The following table summarizes calculated effective electron mass and band gap for 10 crystals that contain yttrium. The calculations employed PBEsol as implemented in GPAW 26.7.0. The crystal structures entering these calculations had been optimized with PBE. The mean atomic mass requires no calculation and is obtained from the chemical formula. The band gaps reported here, being computed with PBEsol, are likely to be smaller than measured ones.

\begin{tabular}{lrrrr}
\hline
crystal & structure & mean atomic mass (u) & electron mass (mₑ) & band gap (eV) \\
\hline
YTaPb2O6 & Amm2 & 78.0 & 0.446 & 2.7 \\
Y2InN3 & Immm & 55.8 & 0.374 & 1.2 \\
YGaN2 & P3m1 & 46.7 & 0.131 & 0.8 \\
LaYGa2O6 & R32 & 46.3 & 0.481 & 3.4 \\
Y2O3 & R-3c & 45.2 & 0.477 & 4.4 \\
LuYV2O8 & I-4 & 41.1 & 2.387 & 2.5 \\
LaYAl2O6 & P-3m1 & 37.8 & 0.389 & 3.3 \\
YAlN2 & P3m1 & 36.0 & 0.240 & 1.7 \\
YAlO3 & R-3c & 32.8 & 1.110 & 5.0 \\
YScAl2N4 & Pmm2 & 30.5 & 0.350 & 0.8 \\
\hline
\end{tabular}

For the 6 entries that contain oxygen, the mean band gap amounts to 3.5 eV, as against 1.1 eV for the rest. The band gap generally follows the effective electron mass, being larger in crystals whose effective electron mass is larger. One departure from the trend concerns LuYV2O8 and Y2O3: the effective electron mass of LuYV2O8 is larger (2.387 mₑ versus 0.477 mₑ), yet its band gap (2.5 eV) is smaller than that of Y2O3 (4.4 eV).